For 13 point defects in crystals that contain oxygen, the table gives the maximum gap near the Fermi level, defect formation energy and maximum atomic spin moment as calculated with PBE in VASP 6.6.1.

| crystal | crystal structure | defect | max. gap near the Fermi level (eV) | defect formation energy (eV) | max. spin moment of an atom (μB) |
|---|---|---|---|---|---|
| LiCoO2 | R-3m | Co-on-Li antisite, +2% biaxial strain in the (0001) plane, cell of 28 atoms | 0.42 | 3.929 | 1.865 |
| Cd2Sn3O8 | C2/m | Cd-on-Sn antisite (site 2 of 2), cell of 26 atoms | 0.76 | 4.950 | 0.267 |
| In2O3 | R-3c | In vacancy, cell of 29 atoms | 0.81 | 4.460 | 0.482 |
| AlGaCu2O4 | P-3m1 | Al vacancy, cell of 31 atoms | 0.83 | 9.160 | 0.240 |
| SnSiO4 | P2_1 | Si vacancy, cell of 23 atoms | 0.91 | 14.646 | 0.855 |
| KNb2CuO6 | R32 | K vacancy, cell of 39 atoms | 1.03 | 2.226 | 0.254 |
| AlInCdO4 | R3m | Cd vacancy, cell of 27 atoms | 1.13 | 4.478 | 0.345 |
| LuVO4 | I4_1/a | O vacancy, cell of 23 atoms | 1.79 | 5.021 | 1.337 |
| Zr2HfTiSi4O16 | C2 | Si vacancy (site 1 of 3), cell of 23 atoms | 2.20 | 12.810 | 0.584 |
| CaCdH4O4 | – | H vacancy (site 1 of 2), sheet, cell of 19 atoms | 2.37 | 2.862 | 0.638 |
| CaV2O6 | C2/m | Ca interstitial, cell of 28 atoms | 2.59 | −3.323 | 0.498 |
| HfTiO4 | Cm | O vacancy (next to 3 Ti), cell of 35 atoms | 3.04 | 4.865 | 0.256 |
| ZrHf3O8 | I-42m | Hf vacancy (site 2 of 2), cell of 23 atoms | 3.74 | 16.128 | 0.555 |

For the maximum atomic spin moment, the extremes are the Co-on-Li antisite in LiCoO2 at 1.865 μB and the Al vacancy in AlGaCu2O4 at 0.240 μB. No clear connection between maximum atomic spin moment and defect formation energy appears among the crystals listed. Each defect is neutral, and its energy is counted for atoms exchanged with the pure elements.